## Computed gap between filled and empty levels, change in volume per atom and maximum atomic spin moment for a set of point defects in crystals that contain chlorine

The table below lists the gap between filled and empty levels, change in volume per atom and maximum atomic spin moment of 7 point defects in crystals that contain chlorine, as calculated with PBEsol in VASP 6.6.1.

| crystal | crystal structure | defect | gap between filled and empty levels (eV) | change in volume (%) | max. spin moment of an atom (μB) |
|---|---|---|---|---|---|
| NaCoCl3 | Cmcm | Ca-doped, cell of 30 atoms | 0.000 | -0.381 | 2.4 |
| CaCl2 | fluorite | Te-doped, cell of 48 atoms | 0.000 | 1.847 | 0.4 |
| KCl | CsCl type | S-doped, cell of 32 atoms | 0.000 | 0.430 | 0.5 |
| LiAgCl2 | R-3m | Co-doped, cell of 28 atoms | 0.096 | -1.915 | 1.9 |
| BaCSNCl | P2_1/m | 25% As | 0.511 | 2.828 | 0.4 |
| CsClO3 | P2_1/m | 12.5% Se | 0.772 | 0.448 | 0.2 |
| Rb2ZnNiCl6 | P-3m1 | Cs-doped, cell of 30 atoms | 1.199 | 1.101 | 1.4 |

Comparing the columns shows that a smaller change in volume per atom mostly accompanies a larger maximum atomic spin moment, even if the pattern has exceptions. One exception is Te-doped CaCl2 compared with CsClO3 with 12.5% Se. Although the maximum atomic spin moment of Te-doped CaCl2 is larger, at 0.4 μB against 0.2 μB, its change in volume per atom of 1.847 % is larger than the 0.448 % of CsClO3 with 12.5% Se. Looking at the maximum atomic spin moment column, Ca-doped NaCoCl3 stands at the top with 2.4 μB, whereas CsClO3 with 12.5% Se, at 0.2 μB, has the smallest maximum atomic spin moment of the table.